## Shear modulus and mean nearest-neighbour distance of selected crystals of the CsCl type

We report the shear modulus and mean nearest-neighbour distance of 7 crystals of the CsCl type. All values were obtained from PBEsol calculations performed with VASP 6.6.1.

| crystal | shear modulus (GPa) | mean nearest-neighbour distance (Å) |
|---|---|---|
| TlAg | 2.87 | 3.045 |
| NaPb | 9.35 | 3.276 |
| KCl | 11.77 | 3.239 |
| GdZn | 28.17 | 3.063 |
| AuPt | 34.51 | 2.750 |
| MnZn | 46.32 | 2.547 |
| NiB | 82.81 | 2.158 |

The mean nearest-neighbour distance ranges from 2.158 Å for NiB to 3.276 Å for NaPb. The shear modulus generally runs counter to the mean nearest-neighbour distance, being lower in crystals whose mean nearest-neighbour distance is larger. A counterexample is given by KCl and TlAg. With a mean nearest-neighbour distance of 3.239 Å, KCl exceeds TlAg (3.045 Å) in this respect, but its shear modulus, 11.77 GPa, is higher than the 2.87 GPa found for TlAg.